Computed values of basal-plane phonon-limited resistivity at 300 K and basal-plane product of resistivity and mean free path for crystals that contain gold

Listed below are the calculated basal-plane phonon-limited resistivity at 300 K and basal-plane product of resistivity and mean free path of 7 crystals that contain gold. All values come from PBEsol calculations carried out in the unnamed plane-wave code.

<table>
<tr><th>crystal</th><th>basal-plane phonon-limited resistivity at 300 K (μΩ cm)</th><th>basal-plane product of resistivity and mean free path (×10⁻¹⁶ Ω m²)</th></tr>
<tr><td>In2Ni2Au (P3m1)</td><td>7.8</td><td>8.46</td></tr>
<tr><td>InCuAuSn (P3m1)</td><td>6.8</td><td>9.61</td></tr>
<tr><td>InAu5 (R32)</td><td>8.3</td><td>10.52</td></tr>
<tr><td>AlCuAu2 (I-4m2)</td><td>9.6</td><td>10.74</td></tr>
<tr><td>ZrAu (P4/nmm)</td><td>12.7</td><td>11.75</td></tr>
<tr><td>MgAuSn (P6_3mc)</td><td>12.1</td><td>12.64</td></tr>
<tr><td>BaAuSi2Ge (I4mm)</td><td>12.4</td><td>13.94</td></tr>
</table>

The basal-plane phonon-limited resistivity at 300 K broadly follows the basal-plane product of resistivity and mean free path: where the basal-plane product of resistivity and mean free path is larger, the basal-plane phonon-limited resistivity at 300 K is mostly higher too. One exception concerns InCuAuSn and In2Ni2Au. The basal-plane product of resistivity and mean free path is larger for InCuAuSn (9.61 ×10⁻¹⁶ Ω m²) than for In2Ni2Au (8.46 ×10⁻¹⁶ Ω m²), while the basal-plane phonon-limited resistivity at 300 K of InCuAuSn, at 6.8 μΩ cm, is lower than that of In2Ni2Au, at 7.8 μΩ cm. The basal-plane phonon-limited resistivity at 300 K is highest for ZrAu, at 12.7 μΩ cm, and lowest for InCuAuSn, at 6.8 μΩ cm. Averaged over the 3 crystals that contain indium, the basal-plane phonon-limited resistivity at 300 K is 7.6 μΩ cm. For the remaining crystals the mean is 11.7 μΩ cm.